For 10 crystals that contain oxygen, we calculate the band gaps with AM05, running the calculations in VASP, and collect the results in the table below. The atomic positions and cell shapes are relaxed beforehand with r2SCAN. One column, the mean atomic mass, stands apart: the formula determines it, not the calculations.

<table>
<tr><th>crystal</th><th>band gap (eV)</th><th>mean atomic mass (u)</th></tr>
<tr><td>VIrO4 (Cmmm)</td><td>0.00</td><td>51.2</td></tr>
<tr><td>HfTi2NbO8 (Pmmm)</td><td>0.00</td><td>41.3</td></tr>
<tr><td>Sr2MnO3 (Immm)</td><td>0.00</td><td>46.4</td></tr>
<tr><td>Sr4Nb2O9 (P-3m1)</td><td>3.03</td><td>45.4</td></tr>
<tr><td>Ba2ZrHfO6 (P4/mmm)</td><td>3.25</td><td>64.0</td></tr>
<tr><td>TaNbGa2O8 (Cm)</td><td>3.70</td><td>45.1</td></tr>
<tr><td>CaWO4 (I4_1/a)</td><td>4.04</td><td>48.0</td></tr>
<tr><td>SiGeO4 (C222_1)</td><td>4.58</td><td>27.5</td></tr>
<tr><td>HfO2 (P4_2/nmc)</td><td>4.66</td><td>70.2</td></tr>
<tr><td>Na2SO4 (Fddd)</td><td>5.44</td><td>20.3</td></tr>
</table>

In these crystals, the band gap does not follow the mean atomic mass in any clear way.